We calculated band gaps for 10 crystals of space group P-43m with LDA, using Elk. The table gives the results. Before the calculations, each structure was relaxed with PBE. Mean atomic masses follow from the chemical formulas and are not results of the calculations.

| crystal | mean atomic mass (u) | band gap (eV) |
|---|---|---|
| In4PN3 | 66.53 | 0.00 |
| Al4PN3 | 22.62 | 0.00 |
| Ga4PN3 | 43.99 | 0.00 |
| GaIn3P4 | 67.26 | 0.40 |
| Al4SbAs3 | 56.81 | 0.63 |
| Al4Sb3P | 63.02 | 0.70 |
| VCu3S4 | 46.23 | 0.97 |
| Al3GaP4 | 34.32 | 1.52 |
| NbCu3S4 | 51.47 | 1.61 |
| TaCu3S4 | 62.48 | 1.84 |

In this set, the mean atomic mass does not follow the band gap in any clear way. Along VCu3S4 0.97 eV, NbCu3S4 1.61 eV, TaCu3S4 1.84 eV, where only one element changes down its group, the band gap rises at each step. The 3 crystals that contain nitrogen have a mean band gap of 0.00 eV, the others one of 1.10 eV.